## Band gaps for a set of crystals of three elements

This table summarizes band gaps of 9 crystals of three elements, as computed at the G0W0@PBE level with VASP 6.6.1. Prior to these calculations, the geometries were relaxed using PBEsol. Mean atomic mass is derived from composition, not from the calculations.

```
crystal           band gap (eV)  mean atomic mass (u)
SrCd2As2 (P-3m1)          0.727                    92
CuAgBr2 (P-4m2)           1.069                    83
Al3InAs4 (P-43m)          2.080                    62
Al4SbAs3 (P-43m)          1.255                    57
Al5As4P (R3m)             2.028                    47
Ag2CO3 (P2_1/m)           1.792                    46
NbInO4 (P2/c)             4.697                    45
KAuF6 (R-3m)              5.844                    44
KNa2Cl3 (Immm)            7.846                    32
```

Crystals with a higher mean atomic mass tend to have a smaller band gap. For Al3InAs4 and Ag2CO3, the trend is reversed: 62 u against 46 u in mean atomic mass, but 2.080 eV against 1.792 eV in band gap, so the band gap of Al3InAs4 is larger.